## Values of lattice parameter b, formation energy and band gap across crystals of space group P2_1/m

The table lists the lattice parameter b, formation energy and band gap of 7 crystals of space group P2_1/m, calculated with PBE+D3(BJ) in the unnamed plane-wave code. The mean atomic mass is not a calculated result but follows from the chemical formula.

| crystal | b (Å) | formation energy (eV/atom) | mean atomic mass (u) | band gap (eV) |
|---|---|---|---|---|
| CdBiClO2 | 4.190 | -1.26 | 78 | 3.0 |
| As2SeSCl2 | 3.658 | -0.45 | 55 | 1.3 |
| BiSbTe2Se | 4.261 | -0.22 | 133 | 0.1 |
| MoSnTe4 | 3.724 | -0.08 | 121 | 0.0 |
| MoTe2 | 3.470 | -0.24 | 117 | 0.0 |
| SiGeSe2S2 | 3.398 | -0.37 | 54 | 0.0 |
| TaSeS | 3.388 | -0.97 | 97 | 0.0 |

At the extremes of lattice parameter b lie BiSbTe2Se, with 4.261 Å, and TaSeS, with 3.388 Å. A larger lattice parameter b mostly goes with a larger band gap.

The trend does not hold for BiSbTe2Se and CdBiClO2. Although the lattice parameter b of BiSbTe2Se is larger (4.261 Å versus 4.190 Å), its band gap, 0.1 eV, is smaller than that of CdBiClO2, 3.0 eV. For the 3 crystals that contain sulfur, the lattice parameter b averages 3.481 Å, compared with 3.911 Å for the rest.